### Net spin moment per atom and density of states near the Fermi level of films that contain silicon

Values for net spin moment per atom and density of states near the Fermi level of 16 films that contain silicon come from r2SCAN calculations run in the unnamed plane-wave code. All structures had been relaxed with PBE before these runs.

| crystal | crystal structure | film | net moment per atom (μB) | DOS within 0.2 eV of the Fermi level (states/eV per atom) |
|---|---|---|---|---|
| Mn2CoSi(110) | F-43m | 4.0 Å | 2.21 | 0.6 |
| GdScSi2(010) | Amm2 | 8.3 Å | 2.05 | 0.6 |
| Fe3Si(110) | Fm-3m | 7.9 Å | 1.81 | 0.7 |
| Mn2SiGe(100) | P2_1 | 9.2 Å | 1.24 | 0.5 |
| LaMn2Si2(101) | I4/mmm | 11.3 Å | 1.20 | 0.6 |
| CrCo2Si(110) | Heusler | 8.0 Å | 1.01 | 0.7 |
| MnAlNiSi(110) | F-43m | 8.0 Å | 0.75 | 0.6 |
| Cr2Ni5Mo3Si5(110) | – | 10 Å, Cr at the surface | 0.68 | 0.8 |
| Co2Si(100) | Pnma | 9.8 Å | 0.67 | 0.6 |
| V2Ni5Mo3Si5(110) | – | 10 Å, V at the surface | 0.51 | 0.7 |
| NiMoSi(110) | – | 10 Å, Mo at the surface | 0.39 | 0.8 |
| CoSi(110) | CsCl type | 5.9 Å | 0.34 | 0.4 |
| FeCoNi2Si4(110) | – | 9 Å, Fe at the surface | 0.33 | 0.5 |
| Ti2CuSi(010) | – | 7 Å, Cu at the surface | 0.32 | 0.8 |
| Co3PdIr3Si3Ge2(100) | – | 14 Å, Pd at the surface | 0.28 | 0.3 |
| Nb2Ni5Mo3Si5(110) | – | 10 Å, Nb at the surface | 0.22 | 0.6 |

Mn2CoSi(110) has the largest net spin moment per atom (2.21 μB), Nb2Ni5Mo3Si5(110) the smallest (0.22 μB). Sorting by the density of states near the Fermi level does not sort the net spin moment per atom in any clear way. The 6 crystals that contain nickel have a mean net spin moment per atom of 0.48 μB, the others 1.11 μB.